## Results for crystals that contain carbon: effective electron mass, isotopically pure lattice thermal conductivity at 300 K and elastic constant C12

This table gives the effective electron mass, isotopically pure lattice thermal conductivity at 300 K and elastic constant C12 for 7 crystals that contain carbon. The values come from calculations with PBEsol, done in VASP.

| crystal | electron mass (mₑ) | lattice thermal conductivity at 300 K, single isotopes (W/(m K)) | C12 (GPa) |
|---|---|---|---|
| K2PtC2 (P-3m1) | 0.24 | 8.21 | 18 |
| KAlC2O6 (R-3) | 1.30 | 4.90 | 37 |
| LiAlC2O6 (R-3) | 1.09 | 9.61 | 44 |
| MgCN2 (R-3m) | 0.94 | 24.55 | 46 |
| ZnCN2 (R-3m) | 0.69 | 5.05 | 70 |
| Si7PbC8 (F-43m) | 0.52 | 126.55 | 129 |
| Al2CO (I-42d) | 0.37 | 43.17 | 148 |

Most crystals with a higher isotopically pure lattice thermal conductivity at 300 K also have a higher elastic constant C12. The rule is not strict. Compare LiAlC2O6 with ZnCN2. The isotopically pure lattice thermal conductivity at 300 K is higher for LiAlC2O6 (9.61 W/(m K)) than for ZnCN2 (5.05 W/(m K)). Still, the elastic constant C12 of LiAlC2O6 is lower, at 44 GPa against 70 GPa. The isotopically pure lattice thermal conductivity at 300 K ranges from 4.90 W/(m K) for KAlC2O6 to 126.55 W/(m K) for Si7PbC8.